Table of Young's modulus and mean nearest-neighbour distance for crystals that contain oxygen

The table lists Young's modulus and mean nearest-neighbour distance for 10 crystals that contain oxygen, all calculated with PBEsol in VASP 6.6.1.

```
crystal           structure  Young's modulus (GPa)  mean nearest-neighbour distance (Å)
WO3                    Cmcm                 195.34                               1.8211
SrSn2PbO6              Pmm2                 199.24                               2.1495
ScInCu2O4             P-3m1                 113.56                               1.9002
Sr3SeO2               P-3m1                 105.82                               2.6948
SiO2                 rutile                 511.79                               1.7680
SrWO3      cubic perovskite                 213.36                               2.1511
CdAgHCO3              P-6m2                  32.93                               1.6172
CsRbO          half-Heusler                  17.31                               2.9853
SnO2                   Pa-3                 271.03                               2.0898
Cu7AgO4                R-3m                  13.69                               1.8504
```

No clear relation between Young's modulus and mean nearest-neighbour distance shows up in this table. CsRbO has the largest mean nearest-neighbour distance of the set, 2.9853 Å, while the smallest mean nearest-neighbour distance is that of CdAgHCO3, 1.6172 Å.